### Elastic constant C44, density and elastic constant C11 of crystals that contain niobium

Listed below are elastic constant C44, density and elastic constant C11 for 11 crystals that contain niobium. None of the values is measured, since all come from PET-MAD-S 1.6 calculations in UPET 0.3.1.

```
crystal             C44 (GPa)  density (g/cm³)  C11 (GPa)
NbSF2 (P4/mmm)             25              3.5     246.49
Zr2TiNbN4 (P-6m2)         152              7.1     487.78
Zr2Nb3C2N3 (I4mm)         102              7.5     399.84
NbGe (rock salt)            8              7.6     324.29
Nb4Cu3 (P6/mmm)            56              8.7     261.42
HfNbSi (P3m1)              76              8.7     181.16
Ta2NbV3N6 (P-6)           191              9.1     551.28
TaNbC2 (P4/mmm)            86             11.0     401.84
TiNbPtRu (P4mm)            72             11.6     247.31
Hf2TaNbC4 (P4/mmm)        128             12.0     464.01
TaNbWC3 (I4mm)             79             12.5     465.41
```

At 551.28 GPa, the elastic constant C11 of Ta2NbV3N6 is the highest in the set. At 181.16 GPa, that of HfNbSi is the lowest. Where the elastic constant C11 is higher, the elastic constant C44 is usually higher as well. The trend does not hold for NbGe relative to HfNbSi. The elastic constant C11 is higher for NbGe (324.29 GPa) than for HfNbSi (181.16 GPa). The elastic constant C44 of NbGe (8 GPa) is nonetheless lower than that of HfNbSi (76 GPa). The tendency also fails for TaNbWC3 and Zr2Nb3C2N3. Of the two, TaNbWC3 has the higher elastic constant C11, at 465.41 GPa, while Zr2Nb3C2N3 has 399.84 GPa. The elastic constant C44 of TaNbWC3, at 79 GPa, is lower than that of Zr2Nb3C2N3, at 102 GPa. The 4 crystals that contain tantalum have a mean elastic constant C11 of 470.63 GPa. The remaining crystals average 306.90 GPa.